For 15 crystals that contain molybdenum, volume per atom, Young's modulus and longitudinal speed of sound were calculated with PBEsol, using GPAW. Mean atomic masses come from the formulas, not from the calculations.

| crystal | structure | volume per atom (Å³) | Young's modulus (GPa) | mean atomic mass (u) | longitudinal speed of sound (km/s) |
|---|---|---|---|---|---|
| TaW2Mo | Pmmm | 16.00 | 336.3 | 161.15 | 5.223 |
| Ga12Mo | Im-3 | 16.62 | 116.5 | 71.74 | 4.505 |
| Ta3MoC4 | Pmmm | 10.78 | 537.1 | 85.86 | 6.921 |
| Mo4C3 | Cmmm | 10.95 | 487.9 | 59.98 | 8.084 |
| MoSiC2 | P6_3mc | 11.49 | 265.2 | 37.01 | 8.200 |
| PdMo3 | Cu3Au type | 14.99 | 289.4 | 98.57 | 6.141 |
| Mo3Ge | Pm-3n | 14.78 | 332.0 | 90.12 | 6.506 |
| TiVIrMo | F-43m | 14.18 | 315.9 | 96.74 | 6.053 |
| NbMo2 | P-3m1 | 15.92 | 275.5 | 94.94 | 6.244 |
| TaMoC2 | P-6 | 11.31 | 337.8 | 75.23 | 6.512 |
| Mo2SiGe3 | Amm2 | 14.45 | 369.3 | 72.98 | 6.902 |
| CaMoSe4 | I4_1/a | 26.53 | 21.3 | 75.32 | 3.178 |
| AlOs2Mo | Heusler | 14.14 | 325.2 | 125.85 | 5.592 |
| AlRu2Mo | Heusler | 13.89 | 256.5 | 81.27 | 6.347 |
| Co3Mo | Cu3Au type | 11.16 | 404.6 | 68.19 | 7.032 |

Where the Young's modulus is higher, the volume per atom is usually smaller. An exception: TaW2Mo has a higher Young's modulus than AlRu2Mo (336.3 GPa against 256.5 GPa), while its volume per atom is larger (16.00 Å³ against 13.89 Å³).

Ta3MoC4 has the highest Young's modulus in the table, 537.1 GPa, and CaMoSe4 the lowest, 21.3 GPa. 4 crystals here contain carbon. Their Young's modulus averages 407.0 GPa, against 276.6 GPa for the others.